A table of shear modulus, Debye temperature and Poisson's ratio for crystals that contain vanadium

For 10 crystals that contain vanadium, shear modulus, Debye temperature and Poisson's ratio were computed with UPET 0.3.1 at the PET-MAD-S 1.6 level and are collected below.

```
crystal,structure,shear modulus (GPa),elastic Debye temperature (K),Poisson's ratio
Sc5ZrVTe2,Amm2,36,311,0.2634
TaVIn2O8,Amm2,41,366,0.2843
ScHfVW2Mo,Cm,71,318,0.3075
Mg4V2O9,P-3c1,77,694,0.2931
Ti3VWSi3,P6_322,106,541,0.2356
NaLiV2O4,P-3m1,117,802,0.2170
V2C,CdI2 type,117,670,0.2682
Nb2V2N5,Cm,135,697,0.2490
TiVMoSi6,P2,148,749,0.1610
TaVCN,Cm,189,644,0.2170
```

- Shear moduli range from 36 GPa for Sc5ZrVTe2 to 189 GPa for TaVCN.
- Crystals with a higher shear modulus tend to have a lower Poisson's ratio.
- This does not hold for Mg4V2O9 and Sc5ZrVTe2: Mg4V2O9 has the higher shear modulus (77 GPa against 36 GPa), but its Poisson's ratio is higher (0.2931 against 0.2634).